Crystals that contain tin: band gap, effective electron mass and effective hole mass

In this exercise we work with 8 crystals that contain tin, whose band gap, effective electron mass and effective hole mass were computed at the LDA level in GPAW. Before these calculations, all structures were relaxed with a different method, rev-vdW-DF2. Mean atomic masses need no calculation of this kind, since they follow from the formula.

| crystal | structure | band gap (eV) | electron mass (mₑ) | mean atomic mass (u) | hole mass (mₑ) |
|---|---|---|---|---|---|
| SrSnF4 | P4/nmm | 3.4 | 0.7 | 47.1 | 2.171 |
| SrSnS3 | R3m | 0.3 | 0.2 | 60.5 | 1.265 |
| PtSnS4 | P-3m1 | 0.5 | 0.4 | 73.7 | 1.165 |
| GeSnO2 | P4mm | 0.7 | 0.3 | 55.8 | 1.070 |
| ZnSn3O4 | P4mm | 1.2 | 0.6 | 60.7 | 0.944 |
| ZnSnSe2 | R3m | 0.5 | 0.3 | 85.5 | 0.390 |
| Ge5Sn3Se5S3 | Pm | 0.6 | 0.3 | 75.6 | 0.362 |
| Sn8Te2Se3S3 | Pm | 0.3 | 0.2 | 96.1 | 0.311 |

Mean atomic mass and effective hole mass tend to move in opposite directions here, a higher mean atomic mass mostly coming with a smaller effective hole mass. Against the tendency, SrSnS3 combines a higher mean atomic mass than GeSnO2 (60.5 u against 55.8 u) with an effective hole mass that is larger (1.265 mₑ against 1.070 mₑ). Measured band gaps are usually larger than those calculated with LDA.